### Results for sheets that contain selenium: minimum direct gap, layer spacing, mean nearest-neighbour distance and energy above the bulk

Values of minimum direct gap, layer spacing, mean nearest-neighbour distance and energy above the bulk for 7 sheets that contain selenium are given below. They were calculated with Quantum ESPRESSO 7.5 at the rev-vdW-DF2 level.

```
crystal         form  minimum direct gap (eV)  layer spacing (Å)  mean nearest-neighbour distance (Å)  energy above the bulk (J/m²)
SnSeS       2 layers                    1.115             5.9870                                 2.66                          0.30
Mo4Se7S     2 layers                    1.423             6.5141                                 2.49                          0.35
WSe2        2 layers                    1.560             6.5831                                 2.54                          0.36
ZnSnSeS     2 layers                    1.463             7.9945                                 2.49                          0.28
GaSe        3 layers                    1.144             8.0112                                 2.46                          0.25
Ga2In2SeS3  2 layers                    1.347             8.0708                                 2.41                          0.26
GaIn5Se4S2  2 layers                    1.048             8.3114                                 2.57                          0.27
```

WSe2 has the highest energy above the bulk in the table, at 0.36 J/m². GaSe has the lowest, at 0.25 J/m². Where the energy above the bulk is higher, the layer spacing is mostly smaller. Compare WSe2 with SnSeS. The energy above the bulk is 0.36 J/m² for WSe2 and 0.30 J/m² for SnSeS. The layer spacing is 6.5831 Å for WSe2 and 5.9870 Å for SnSeS, so WSe2 has the larger layer spacing despite its higher energy above the bulk.